**Computed maximum zone-centre phonon frequency without LO shift, elastic constant C11 and bulk modulus for crystals of space group P4mm**

The table below lists the maximum zone-centre phonon frequency without LO shift, elastic constant C11 and bulk modulus of 10 crystals of space group P4mm, calculated with PBEsol in the unnamed code.

```
crystal      max. phonon at Γ, no LO shift (cm⁻¹)  C11 (GPa)  bulk modulus (GPa)
TiNbCN                                     688.07      542.4                 305
Nb2Cr2CN                                   642.66      540.5                 298
Mo2Si3Ge                                   425.02      392.5                 208
TiAlCoRh                                   399.96      255.4                 202
VWSi3Ge                                    399.93      332.9                 196
BaSrCu2S2F2                                305.68      132.4                  73
Ti2CuAg                                    304.18      188.0                 140
TiTaNbRu3                                  289.32      408.1                 244
ZrTaNbRu3                                  219.06      362.9                 224
HfTaNbRu3                                  212.87      370.6                 241
```

For most pairs of crystals, the one with the higher bulk modulus also has the higher elastic constant C11. The trend does not hold for TiAlCoRh and VWSi3Ge. Although the bulk modulus of TiAlCoRh is higher, at 202 GPa compared with 196 GPa, its elastic constant C11 is lower: 255.4 GPa against 332.9 GPa.